Calculated lattice parameter b and volume per atom for 10 crystals of space group C222 that contain tin. Method: PBE. Code: unnamed code.

| crystal | b (Å) | volume per atom (Å³) |
|---|---|---|
| TiSn3O8 | 10.3714 | 13.610 |
| Si2SnO6 | 9.6125 | 16.530 |
| Cr2MoSn6 | 9.1966 | 20.652 |
| ZnFeSn8 | 11.5837 | 24.487 |
| CoAuSn8 | 11.5412 | 24.526 |
| ZnPtSn8 | 11.9099 | 25.552 |
| AuPtSn8 | 11.7602 | 25.631 |
| AuPdSn8 | 11.7922 | 25.632 |
| AuHgSn8 | 12.0282 | 27.281 |
| Sn2Te6C | 14.4049 | 44.871 |

Sorting by volume per atom roughly sorts by lattice parameter b too. A larger volume per atom mostly goes with a larger lattice parameter b. Cr2MoSn6 and TiSn3O8 go against this. Volume per atom: 20.652 Å³ for Cr2MoSn6, 13.610 Å³ for TiSn3O8. Lattice parameter b: 9.1966 Å for Cr2MoSn6, 10.3714 Å for TiSn3O8. So Cr2MoSn6 has the larger volume per atom but the smaller lattice parameter b. For lattice parameter b, Sn2Te6C is at the top with 14.4049 Å and Cr2MoSn6 at the bottom with 9.1966 Å.

With PBE, volumes are usually a little too large. Densities are a little too low as a result.